The table below lists the minimum direct gaps of 6 crystals of space group I-42m, calculated with r2SCAN+rVV10 in VASP 6.6.1. Before these calculations, all structures were relaxed with a different method, PBEsol. Unlike the other columns, the mean atomic mass comes from the formula alone, not from the calculations.

\begin{tabular}{lrr}
\hline
crystal & minimum direct gap (eV) & mean atomic mass (u) \\
\hline
AlIn3As4 & 0.69 & 83.89 \\
CsKY2Cd2N4 & 1.39 & 63.07 \\
K3NbO8 & 3.41 & 28.18 \\
SrHf2PbO6 & 3.96 & 74.78 \\
AlIn3P4 & 1.71 & 61.92 \\
AlIn3Sb4 & 0.58 & 107.31 \\
\hline
\end{tabular}

In this set, a higher mean atomic mass generally comes with a smaller minimum direct gap, although the relation is not strict. The trend has exceptions. SrHf2PbO6 has a higher mean atomic mass than AlIn3P4 (74.78 u against 61.92 u), yet its minimum direct gap, 3.96 eV, is larger than that of AlIn3P4, 1.71 eV. The largest minimum direct gap in the table, 3.96 eV, is found for SrHf2PbO6. At the other end, AlIn3Sb4 has the smallest minimum direct gap, 0.58 eV. Down the group, the minimum direct gap falls at each step: AlIn3P4 1.71 eV, AlIn3As4 0.69 eV, AlIn3Sb4 0.58 eV. Averaged over the 3 crystals that contain indium, the minimum direct gap is 0.99 eV. For the remaining crystals the mean is 2.92 eV.